**Crystals that contain vanadium and their bulk modulus, transverse speed of sound, Poisson's ratio and formation energy**

We consider here 11 crystals that contain vanadium, whose bulk modulus, transverse speed of sound, Poisson's ratio and formation energy were computed with PET-OMat-S in UPET 0.3.1 and are listed in the table that follows.

```
crystal	bulk modulus (GPa)	transverse speed of sound (km/s)	Poisson's ratio	formation energy (eV/atom)
V6GaPb (Pm-3)	139	1.51	0.436	0.04
HfVW (Imma)	171	1.93	0.368	-0.12
Sc2V2CuPt (P4/mmm)	96	2.10	0.347	-0.13
VNi2Si (Pmm2)	195	2.73	0.377	-0.31
TaVNi6 (P2_1/m)	214	2.92	0.319	-0.29
VRuN2 (P4/mmm)	296	2.97	0.391	-0.12
VNi4Mo (C2/m)	211	3.24	0.307	-0.16
VMo3N2 (C2/m)	273	3.78	0.305	-0.45
Hf2VC3 (P2_1/m)	244	3.97	0.217	-0.75
ZrV3Si4 (Pm)	159	4.08	0.272	-0.49
HfV2WN4 (P3m1)	308	4.41	0.219	-0.99
```

On the whole, crystals with a higher Poisson's ratio also have a higher formation energy, though the tendency is not without exceptions. Compare VNi2Si with Sc2V2CuPt. With 0.377 against 0.347, VNi2Si has a higher Poisson's ratio, yet its formation energy of −0.31 eV/atom is lower than the −0.13 eV/atom of Sc2V2CuPt. For the other crystals the mean formation energy is −0.24 eV/atom, while for the 3 that contain hafnium it is −0.62 eV/atom.